## Density of states near the Fermi level, change in volume per atom and distance to the site's neighbours computed for a set of point defects in crystals that contain gold

What follows are 9 point defects in crystals that contain gold with their density of states near the Fermi level, change in volume per atom and distance to the site's neighbours. Every value comes from our own PBE calculations in GPAW.

| crystal | crystal structure | defect | DOS within 0.4 eV of the Fermi level (states/eV per atom) | change in volume (%) | mean distance to neighbours (Å) |
|---|---|---|---|---|---|
| ZnAu | CsCl type | In-doped, cell of 32 atoms | 0.24 | 1.753 | 2.8661 |
| GaAu | Pnma | 25% Pt | 0.26 | −3.520 | 2.8070 |
| AgAu | R-3m | 6.25% Zn | 0.28 | −0.366 | 2.9004 |
| LiAuSn | P6_3/mmc | 16.7% Cd | 0.28 | 2.290 | 3.1085 |
| Li3Au | Fm-3m | Ni-doped, cell of 32 atoms | 0.35 | −1.422 | 2.6615 |
| CuAuSn2 | P3m1 | 16.7% Li | 0.35 | −0.914 | 2.8228 |
| Cu5AuSn6 | P-3m1 | 16.7% In | 0.36 | −0.867 | 2.7861 |
| CuAu2Sn3 | P-31m | 25% Ga | 0.41 | 1.218 | 2.8559 |
| AuSn4 | Ccce | 25% Ag | 0.43 | 0.316 | 2.9346 |

The change in volume per atom and the distance to the site's neighbours mostly rise together here, with a few crystals out of step. An exception to watch for is In-doped ZnAu. Its change in volume per atom of 1.753 % is above the 0.316 % of AuSn4 with 25% Ag, and still its distance to the site's neighbours (2.8661 Å) is smaller than that of AuSn4 with 25% Ag (2.9346 Å). The largest change in volume per atom belongs to LiAuSn with 16.7% Cd, with 2.290 %, and the smallest change in volume per atom to GaAu with 25% Pt, with −3.520 %.